For 10 crystals of two elements, the table gives the bulk modulus, volume per atom and density as calculated with LDA in CP2K 2026.2.

| crystal | bulk modulus (GPa) | volume per atom (Å³) | density (g/cm³) |
|---|---|---|---|
| Sb2Te3 (R-3m) | 43 | 31.4 | 6.63 |
| SnS2 (Fd-3m) | 46 | 22.3 | 4.54 |
| InSb (zinc blende) | 46 | 33.7 | 5.82 |
| LaAs (zinc blende) | 48 | 37.4 | 4.75 |
| Ga2S3 (P-3m1) | 50 | 18.2 | 4.29 |
| LaSb (rock salt) | 62 | 33.0 | 6.56 |
| ScCd (CsCl type) | 85 | 20.4 | 6.40 |
| SnO (rock salt) | 111 | 15.7 | 7.14 |
| AlCo (CsCl type) | 208 | 10.8 | 6.58 |
| Si3N4 (Fd-3m) | 313 | 8.1 | 4.10 |

- In general, the volume per atom is smaller for crystals whose bulk modulus is higher.
- Against this tendency, LaAs has a higher bulk modulus than Sb2Te3 (48 GPa and 43 GPa) and still a larger volume per atom (37.4 Å³ and 31.4 Å³).
- Among these crystals, LaAs has the largest volume per atom, at 37.4 Å³, and Si3N4 the smallest volume per atom, at 8.1 Å³.
- For the 3 crystals that contain antimony, the mean volume per atom is 32.7 Å³, compared with 19.0 Å³ for the rest.